Calculations with SevenNet-l3i5 in SevenNet were carried out for 14 point defects in crystals that contain gallium, and the resulting substitution energy and distance to the site's neighbours are tabulated below.

```
crystal      crystal structure                                                             defect  substitution energy (eV)  mean distance to neighbours (Å)
Al3Ga2InN6                P3m1                                         Sn-doped, cell of 36 atoms                     2.153                           2.1124
LiGaO2                    R-3m                                          N-doped, cell of 28 atoms                     5.084                           2.1379
Al2GaN3                   P3m1                                          P-doped, cell of 48 atoms                     3.320                           2.1652
InGaZnO4                   R3m                                         Hg-doped, cell of 28 atoms                     5.185                           2.1911
ScGaN2                    R-3m                                          C-doped, cell of 28 atoms                     2.316                           2.1914
Ga5BP6                    P3m1                                         Si-doped, cell of 36 atoms                     1.376                           2.3743
Ga2TeS2                 I4_1md                                         Se-doped, cell of 30 atoms                    −0.339                           2.4016
Al4Ga2As5P                P3m1                                         Si-doped, cell of 36 atoms                     1.800                           2.4705
Ga2SbAs                   Pmm2                                          S-doped, cell of 24 atoms                    −0.091                           2.5299
AlGa2In3As6              P-4m2                                         Ge-doped, cell of 24 atoms                     0.735                           2.5662
AlGa3InSb5                 R3m                                         Si-doped, cell of 30 atoms                     0.467                           2.5671
Al4Ga2Sb5As               P3m1                                         Si-doped, cell of 48 atoms                     0.855                           2.6159
GaIn2P3                  I-4m2                                          S-doped, cell of 30 atoms                    −0.655                           2.6344
AlGaSbAs                  Pmm2  Sn-doped, −3% biaxial strain in the (001) plane, cell of 32 atoms                     0.496                           2.6528
```

Crystals with a larger distance to the site's neighbours tend to have a lower substitution energy. An exception is Si-doped Al4Ga2Sb5As: its distance to the site's neighbours is larger than that of Se-doped Ga2TeS2 (2.6159 Å against 2.4016 Å), yet its substitution energy is higher (0.855 eV against −0.339 eV). The highest substitution energy in the table is found for Hg-doped InGaZnO4 (5.185 eV), the lowest for S-doped GaIn2P3 (−0.655 eV). For Hg-doped InGaZnO4 and C-doped ScGaN2, the distance to the site's neighbours is almost the same (2.1911 Å, 2.1914 Å), whereas the substitution energy is clearly different (5.185 eV, 2.316 eV). The energies listed are for neutral defects. Atoms are taken as exchanged with the pure elements.